Values of Young's modulus, lattice parameter c and formation energy in crystals of space group Cmm2

The table below lists the Young's modulus, lattice parameter c and formation energy of 12 crystals of space group Cmm2, all calculated with MACE-MPA-0+D3(BJ) in MACE. Keep in mind that calculations like these don't tell us whether all of these crystals can actually be made. Some of them exist only on paper.

| crystal | Young's modulus (GPa) | c (Å) | formation energy (eV/atom) |
|---|---|---|---|
| MgCd3Se2S2 | 34.85 | 5.96 | -0.807 |
| ZnCd3Te2Se2 | 37.42 | 6.23 | -0.462 |
| BeCd3Se2S2 | 51.94 | 5.74 | -0.667 |
| NbCu3Te2S2 | 65.54 | 5.62 | -0.389 |
| Al2Ga2SbAs3 | 80.89 | 5.76 | -0.285 |
| YAlGa2N4 | 138.60 | 4.54 | -0.971 |
| ZrHfSn2O8 | 220.57 | 6.49 | -2.747 |
| ZrHfGe2O8 | 247.27 | 6.19 | -2.685 |
| HfGe2SnO8 | 262.10 | 6.15 | -2.307 |
| SiGeSn2O8 | 301.47 | 6.05 | -2.095 |
| SiGe2SnO8 | 333.48 | 5.88 | -2.091 |
| Si2GeSnO8 | 371.68 | 5.79 | -2.328 |

On the whole, the Young's modulus goes down as the formation energy goes up: where the formation energy is higher, the Young's modulus is mostly lower. An example that does not fit is Al2Ga2SbAs3, whose formation energy of -0.285 eV/atom is higher than the -0.807 eV/atom of MgCd3Se2S2, while its Young's modulus, at 80.89 GPa, is higher than the 34.85 GPa of MgCd3Se2S2. The same kind of exception shows up for SiGe2SnO8 and ZrHfSn2O8. Going by formation energy, SiGe2SnO8 is ahead with -2.091 eV/atom to -2.747 eV/atom, and still its Young's modulus of 333.48 GPa is higher than the 220.57 GPa we get for ZrHfSn2O8. The 6 crystals that contain oxygen have a mean Young's modulus of 289.43 GPa, the others one of 68.21 GPa.